Density of states near the Fermi level and Fermi velocity across crystals that contain aluminium

For 11 crystals that contain aluminium we calculated the density of states near the Fermi level and Fermi velocity with SCAN in VASP, and the results are gathered in the table below. Structure relaxation was done separately with r2SCAN before the calculations shown here. The mean atomic mass in the table was not calculated but simply worked out from each formula.

```
crystal,mean atomic mass (u),DOS within 0.2 eV of the Fermi level (states/eV per atom),mean Fermi velocity (×10⁵ m/s)
TaAlAgRu (F-43m),104.2,0.9,2.720
AlAgPtRh (Pmmm),108.2,0.7,3.625
AlCoCuW (P4mm),83.3,0.5,4.073
AlNiAgPt (Pmmm),97.2,0.3,4.115
Nb2AlCu (Pmmm),69.1,0.6,4.281
AlWMo2 (P2/m),100.7,0.6,4.416
Al2CoAg (Heusler),55.2,0.6,5.228
TaAlSiC (R3m),62.0,0.2,6.682
Al2TeS (R-3m),53.4,0.4,7.496
AlAg (R-3m),67.4,0.3,9.680
Al2Cu (CdI2 type),39.2,0.3,9.695
```

The mean atomic mass and the Fermi velocity broadly move in opposite directions here, with a higher mean atomic mass typically paired with a lower Fermi velocity. The tendency does not hold for AlWMo2 and AlCoCuW. Although the mean atomic mass of AlWMo2 is higher (100.7 u against 83.3 u), its Fermi velocity is higher than that of AlCoCuW (4.416 ×10⁵ m/s against 4.073 ×10⁵ m/s). Looking at the Fermi velocity, the values span from 2.720 ×10⁵ m/s for TaAlAgRu to 9.695 ×10⁵ m/s for Al2Cu.